Computed values for point defects in crystals that contain niobium: density of states near the Fermi level, substitution energy and distance to the site's neighbours

The table lists the density of states near the Fermi level, substitution energy and distance to the site's neighbours of 6 point defects in crystals that contain niobium. All values were calculated with HSE06 in the unnamed code.

```
crystal    crystal structure                      defect  DOS within 0.4 eV of the Fermi level (states/eV per atom)  substitution energy (eV)  mean distance to neighbours (Å)
NbN                  WC type  Sb-doped, cell of 36 atoms                                                      0.051                       6.1                             2.37
Nb2C               CdI2 type  Ge-doped, cell of 27 atoms                                                      0.351                       4.3                             2.39
Ta2Nb4C3                  Cm  Mo-doped, cell of 27 atoms                                                      0.256                       0.8                             2.15
TaNb3Al12               P2/m  Ge-doped, cell of 32 atoms                                                      0.148                       0.7                             2.82
Nb3Te                  Pm-3n   P-doped, cell of 32 atoms                                                      0.382                      -0.9                             2.85
Nb                       bcc  Pt-doped, cell of 32 atoms                                                      1.061                      -2.0                             2.85
```

The substitution energy and the distance to the site's neighbours tend to move in opposite directions. A higher substitution energy is mostly found with a smaller distance to the site's neighbours. One exception is Sb-doped NbN compared with Mo-doped Ta2Nb4C3: Sb-doped NbN has the higher substitution energy of the two (6.1 eV against 0.8 eV), yet its distance to the site's neighbours is larger (2.37 Å against 2.15 Å). The defect energies are for neutral defects, with atoms exchanged with the pure elements.